## Calculated surface energy, minimum direct gap and ionisation energy for films that contain silicon

I ran r2SCAN calculations in GPAW for 10 films that contain silicon. The table gives their surface energy, minimum direct gap and ionisation energy.

| crystal | crystal structure | film | surface energy (J/m²) | minimum direct gap (eV) | ionisation energy (eV) |
|---|---|---|---|---|---|
| MgSiAs2(110) | I-42d | 8.4 Å | 0.73 | 1.1 | 5.4 |
| SrGaSiH(11-20) | P3m1 | 8.4 Å | 0.90 | 0.9 | 4.1 |
| BeSiAs2(110) | I-42d | 7.5 Å | 0.99 | 1.3 | 5.5 |
| SiO2(110) | rutile | 5.9 Å | 1.07 | 5.1 | 8.5 |
| MgSiO3(0001) | R-3 | 4.6 Å | 1.27 | 3.9 | 4.6 |
| ZrSiO4(110) | I4_1/amd | 4.7 Å | 1.39 | 4.4 | 8.1 |
| HfSiO4(010) | Cmmm | 9.8 Å | 1.64 | 1.8 | 7.0 |
| Si2N2O(110) | Cmc2_1 | 18.9 Å | 2.02 | 4.6 | 6.9 |
| MgSiN2(010) | Pna2_1 | 9.7 Å | 2.16 | 3.7 | 5.7 |
| TiSiC2(11-20) | P3m1 | 4.9 Å | 2.20 | 0.7 | 4.3 |

I see no clear relation between ionisation energy and surface energy in this table.